### Calculated volume per atom and bulk modulus of crystals that contain copper

The following table contains the volume per atom and bulk modulus of 9 crystals that contain copper. All values are calculated, using PBEsol in Quantum ESPRESSO 7.5.

| crystal | volume per atom (Å³) | bulk modulus (GPa) |
|---|---|---|
| Cu3N (ReO3 type) | 13.341 | 136 |
| AlCd2CuSe4 (I-4) | 24.478 | 62 |
| LaCuO3 (cubic perovskite) | 11.164 | 195 |
| Cu3AsSe4 (P-43m) | 20.963 | 75 |
| HfZnCu2 (Heusler) | 14.055 | 149 |
| AlCuGe (half-Heusler) | 16.409 | 93 |
| NiCu (R-3m) | 10.742 | 205 |
| Cu2Pt (Immm) | 12.646 | 210 |
| TiZnCu2 (Heusler) | 12.835 | 152 |

A larger volume per atom generally goes together with a lower bulk modulus in this table. The tendency does not hold for HfZnCu2 and Cu3N. Although the volume per atom of HfZnCu2 is larger (14.055 Å³, compared with 13.341 Å³), its bulk modulus of 149 GPa is higher than the 136 GPa of Cu3N. Cu2Pt shows the highest bulk modulus, 210 GPa, whereas AlCd2CuSe4 shows the lowest, 62 GPa.